# Properties of crystals of space group P3m1: band gaps

Listed here are 10 crystals of space group P3m1 with their band gaps. The values were calculated with HSE06, using the unnamed code. The geometries were taken from an earlier relaxation with r2SCAN. Mean atomic masses are derived from the formulae, not from the calculations.

```
crystal    band gap (eV)  mean atomic mass (u)
TiTaSi2C4           0.00                  41.6
VMo2SiC4            0.00                  39.9
AgAuPd2Sn           0.00                 127.3
TiSiC2              1.85                  25.0
Cd3Te2S             0.99                 104.1
Zn3Te2S             1.37                  80.6
AlGaPN              0.00                  35.4
Si7Ge5              1.01                  46.6
Al3CoNiRu           0.00                  49.9
In6As5P             0.50                  91.2
```

Across the table, the band gap does not follow the mean atomic mass in any evident way.